### Table of calculated volume per atom, shear modulus and bulk modulus for crystals that contain molybdenum

The table below lists the volume per atom, shear modulus and bulk modulus of 9 crystals that contain molybdenum, calculated with MACE-MPA-0 in MACE.

```
crystal,volume per atom (Å³),shear modulus (GPa),bulk modulus (GPa)
ReMoB2 (P2/c),10.2,150.2,404
Ta2MoN3 (R32),10.6,143.2,390
TiMoCN (P3m1),10.2,115.6,317
TiTaMo10 (I4/mmm),15.9,102.7,285
ZrHfTi2Mo2N6 (Pm),10.7,98.9,244
TaCo2Mo (Cmmm),13.6,77.7,232
TaMoSi2Ge2 (I4_1md),14.8,128.1,180
ZrTi2MoSi4 (Pm),15.3,87.9,156
WMo2O9 (Cmmm),15.6,90.7,153
```

There is a general tendency for the volume per atom to be smaller in crystals with a higher bulk modulus. The tendency does not hold for TiTaMo10 and TaMoSi2Ge2: with 285 GPa the bulk modulus of TiTaMo10 is higher than the 180 GPa of TaMoSi2Ge2, while the volume per atom of TiTaMo10, 15.9 Å³, is larger than that of TaMoSi2Ge2, 14.8 Å³. Averaged over the 3 crystals that contain nitrogen, the volume per atom is 10.5 Å³. For the others, the average is 14.2 Å³.